### Crystals of space group R3, computed degree of spin polarisation near the Fermi level and density of states near the Fermi level

Calculations with LDA in VASP were carried out for 10 crystals of space group R3. The table gives the resulting degree of spin polarisation near the Fermi level and density of states near the Fermi level.

| crystal | degree of spin polarisation (%) | DOS within 0.2 eV of the Fermi level (states/eV per atom) |
|---|---|---|
| CoGeBi2O6 | 99.8 | 0.6 |
| Cu2GeSnO6 | 97.4 | 0.6 |
| LaScTiAlO6 | 96.5 | 0.5 |
| HfTiFe2O6 | 85.7 | 0.6 |
| ScFe2BiO6 | 78.5 | 0.5 |
| Fe3RuSn4 | 71.2 | 0.9 |
| Fe3RuPb4 | 57.5 | 1.0 |
| Fe4Si3Pb | 47.6 | 1.0 |
| Co3RuSi4 | 8.2 | 0.7 |
| MnCr3Si4 | 2.7 | 1.1 |

For the 5 entries that contain oxygen, the density of states near the Fermi level averages 0.6 states/eV per atom. The remaining entries average 0.9 states/eV per atom. There is a general tendency for the density of states near the Fermi level to be lower in crystals whose degree of spin polarisation near the Fermi level is higher. The tendency does not hold for CoGeBi2O6 and ScFe2BiO6. Although the degree of spin polarisation near the Fermi level of CoGeBi2O6 is higher (99.8 %, compared with 78.5 %), its density of states near the Fermi level of 0.6 states/eV per atom is higher than the 0.5 states/eV per atom of ScFe2BiO6. The same departure is seen for Fe3RuPb4 relative to Co3RuSi4. Although Fe3RuPb4 has the higher degree of spin polarisation near the Fermi level (57.5 % against 8.2 % for Co3RuSi4), its density of states near the Fermi level, 1.0 states/eV per atom, is higher than that of Co3RuSi4, which is 0.7 states/eV per atom.